Density, formation energy and density of states near the Fermi level of crystals of space group P4/mmm: calculated values

Calculated values of the density, formation energy and density of states near the Fermi level are reported here for 9 crystals of space group P4/mmm. All calculations were carried out in VASP 6.6.1 at the PBEsol level.

```
crystal    density (g/cm³)  formation energy (eV/atom)  DOS within 0.2 eV of the Fermi level (states/eV per atom)
K2ScTlCl6            2.801                      -1.680                                                       0.14
Al2CuPt              9.494                      -0.617                                                       0.25
KSn2PCl6             2.894                      -0.590                                                       1.37
CoPtSn4              9.755                      -0.315                                                       0.35
NbPtMo2             12.712                      -0.171                                                       1.00
BaMnPd2              8.358                      -0.070                                                       0.48
Hg4Te2SeS            9.859                      -0.028                                                       0.54
PtRhMo6             12.096                      -0.022                                                       0.94
Co2NiSn              9.884                      -0.005                                                       1.32
```

Where the density is higher, the formation energy is mostly higher too. One exception is given by CoPtSn4, whose density (9.755 g/cm³) is higher than that of BaMnPd2 (8.358 g/cm³) while its formation energy (-0.315 eV/atom) is lower than that of BaMnPd2 (-0.070 eV/atom).